We calculated the mean nearest-neighbour distance and formation energy for 10 crystals of four elements with PBEsol in VASP, and the results are listed below.

| crystal | mean nearest-neighbour distance (Å) | formation energy (eV/atom) |
|---|---|---|
| ZnCd4Hg3Te8 (C2) | 2.7563 | -0.284 |
| Ga2CuAgSe4 (I-4) | 2.4310 | -0.428 |
| MgZnCd2S4 (P222_1) | 2.4063 | -0.861 |
| Hf3Co2RuB3 (Amm2) | 2.3181 | -0.737 |
| LaLuY2O6 (Cm) | 2.2451 | -3.578 |
| LaScAl2N4 (R-3m) | 2.1820 | -1.289 |
| Lu6AlGaO12 (R-3) | 2.0330 | -3.362 |
| ScAgPt2O4 (Immm) | 2.0242 | -1.092 |
| LuHf2TaO8 (I-4) | 1.9984 | -3.443 |
| LiHf2GaO6 (Pmm2) | 1.9869 | -2.567 |

The highest formation energy belongs to ZnCd4Hg3Te8 (-0.284 eV/atom), and the lowest to LaLuY2O6 (-3.578 eV/atom). As a general tendency, the formation energy is higher where the mean nearest-neighbour distance is larger.

The trend is not followed by LaLuY2O6 and ScAgPt2O4. The mean nearest-neighbour distance of LaLuY2O6 is larger (2.2451 Å, against 2.0242 Å for ScAgPt2O4), while the formation energy of LaLuY2O6, at -3.578 eV/atom, is lower than the -1.092 eV/atom of ScAgPt2O4. For ScAgPt2O4, the mean nearest-neighbour distance is 2.0242 Å and the formation energy is -1.092 eV/atom. For LuHf2TaO8, the mean nearest-neighbour distance is close at 1.9984 Å, but the formation energy is clearly different at -3.443 eV/atom.

Keep in mind that calculations like these don't tell us whether all of these crystals can actually be made. Some of them exist only on paper.